A table of mean nearest-neighbour distance, formation energy and density for crystals that contain molybdenum

For 11 crystals that contain molybdenum, the mean nearest-neighbour distance, formation energy and density were calculated with optB86b-vdW using VASP, and the results are given below. The column for mean atomic mass follows from the formula of each crystal and does not depend on the calculations.

\begin{tabular}{lrrrr}
\hline
crystal & mean nearest-neighbour distance (Å) & formation energy (eV/atom) & mean atomic mass (u) & density (g/cm³) \\
\hline
WMoS4 (P-3m1) & 2.41 & -1.022 & 68 & 6.3 \\
TaW2MoS8 (Pmm2) & 2.42 & -1.059 & 75 & 6.8 \\
ReMoP2I2 (Pmc2\_1) & 2.50 & -0.052 & 100 & 7.5 \\
AlFe2Mo (I4/mmm) & 2.52 & -0.236 & 59 & 7.9 \\
V5Mo3 (P4/mmm) & 2.62 & -0.102 & 68 & 8.1 \\
TaMo3 (P4/mmm) & 2.75 & -0.118 & 117 & 12.1 \\
TaNbMo6 (P4/mmm) & 2.75 & -0.097 & 106 & 11.0 \\
TaNbMo2 (P2/m) & 2.75 & -0.095 & 116 & 11.7 \\
NbMo3 (P4/mmm) & 2.75 & -0.075 & 95 & 9.8 \\
Ta5Mo3 (P4/mmm) & 2.77 & -0.160 & 149 & 14.7 \\
Nb5Mo3 (P4/mmm) & 2.78 & -0.099 & 94 & 9.2 \\
\hline
\end{tabular}

As a tendency, the density increases with the mean nearest-neighbour distance, so crystals with a larger mean nearest-neighbour distance mostly show a higher density. Nb5Mo3 goes against this tendency: its mean nearest-neighbour distance is larger than that of TaMo3 (2.78 Å against 2.75 Å), yet its density is lower (9.2 g/cm³ against 12.1 g/cm³). The series V5Mo3 2.62 Å, Nb5Mo3 2.78 Å, Ta5Mo3 2.77 Å differs in only one element, taken further down the same group each time, but the mean nearest-neighbour distance does not follow a single direction.